### Sheets that contain sulfur: calculated minimum direct gap and in-plane Young's modulus

Listed below are the minimum direct gap and in-plane Young's modulus of 8 sheets that contain sulfur, as calculated using PBE and the CP2K code.

| crystal | minimum direct gap (eV) | in-plane Young's modulus (N/m) |
|---|---|---|
| HfS3 | 1.23 | 93.6 |
| TiS3 | 0.30 | 86.3 |
| Bi2S3 | 1.47 | 70.4 |
| ZrSnS4 | 0.75 | 58.0 |
| Cd2SeS | 1.63 | 57.6 |
| InS | 1.69 | 52.4 |
| InSbS3 | 1.47 | 20.7 |
| PbS | 2.14 | 18.7 |

In general, a higher in-plane Young's modulus is accompanied by a smaller minimum direct gap. Not all crystals follow this pattern. The in-plane Young's modulus is higher for Cd2SeS (57.6 N/m) than for InSbS3 (20.7 N/m), whereas the minimum direct gap of Cd2SeS (1.63 eV) is larger than that of InSbS3 (1.47 eV). A similar in-plane Young's modulus does not imply a similar minimum direct gap, as ZrSnS4 (58.0 N/m, 0.75 eV) and Cd2SeS (57.6 N/m, 1.63 eV) show. The minimum direct gap ranges from 0.30 eV for TiS3 to 2.14 eV for PbS.